**Computed Fermi velocity, lattice parameter c, formation energy and mean nearest-neighbour distance for crystals of space group I-4m2 that contain ruthenium**

For 6 crystals of space group I-4m2 that contain ruthenium, the table lists the Fermi velocity, lattice parameter c, formation energy and mean nearest-neighbour distance as computed with PBEsol. I ran all calculations in GPAW 26.7.0.

| crystal | mean Fermi velocity (×10⁵ m/s) | c (Å) | formation energy (eV/atom) | mean nearest-neighbour distance (Å) |
|---|---|---|---|---|
| TiAgRu2 | 2.583 | 7.83 | 0.0572 | 2.7135 |
| TaAlAgRu | 3.201 | 8.55 | 0.0093 | 2.6919 |
| NbAlAgRu | 3.190 | 8.58 | -0.0073 | 2.6864 |
| TiAlAgRu | 3.441 | 8.50 | -0.2857 | 2.6428 |
| AlCoNiRu | 2.365 | 7.33 | -0.1648 | 2.5571 |
| CoNiCuRu | 2.079 | 7.13 | 0.2109 | 2.5173 |

I observe a tendency for the lattice parameter c to increase along with the Fermi velocity, with some exceptions. Compare TiAlAgRu and NbAlAgRu. The Fermi velocity of TiAlAgRu is higher (3.441 ×10⁵ m/s against 3.190 ×10⁵ m/s), but its lattice parameter c is smaller (8.50 Å against 8.58 Å), contrary to the tendency. In terms of lattice parameter c, NbAlAgRu (8.58 Å) and CoNiCuRu (7.13 Å) mark the two ends of the set. I stress that calculations of this kind cannot tell whether every crystal here can be synthesised. Some are known only on paper.